For 6 crystals of space group I4/mmm that contain aluminium, the lattice parameter a, density and density of states near the Fermi level given here were obtained from calculations with optB86b-vdW, performed in VASP.

\begin{tabular}{lrrr}
\hline
crystal & a (Å) & density (g/cm³) & DOS within 0.2 eV of the Fermi level (states/eV per atom) \\
\hline
ZrAl3 & 4.0038 & 4.13 & 0.3 \\
TiAl3 & 3.8847 & 3.41 & 0.3 \\
Mn3Al & 3.7666 & 6.58 & 1.0 \\
HfAl3 & 3.9857 & 6.33 & 0.3 \\
TaAl2Cu & 3.7907 & 8.05 & 1.1 \\
BaAl4 & 4.5650 & 3.47 & 0.3 \\
\hline
\end{tabular}

A larger lattice parameter a is, for the most part, accompanied by a lower density of states near the Fermi level. TaAl2Cu and Mn3Al do not follow the tendency. The lattice parameter a is 3.7907 Å for TaAl2Cu and 3.7666 Å for Mn3Al, so larger for TaAl2Cu, while the density of states near the Fermi level of TaAl2Cu (1.1 states/eV per atom) is higher than that of Mn3Al (1.0 states/eV per atom). The largest lattice parameter a in the table belongs to BaAl4, with 4.5650 Å. The smallest lattice parameter a is that of Mn3Al, with 3.7666 Å. For the crystals TiAl3 3.8847 Å, ZrAl3 4.0038 Å, HfAl3 3.9857 Å, related by substitution of one element down a group of the periodic table, the lattice parameter a follows no monotonic course.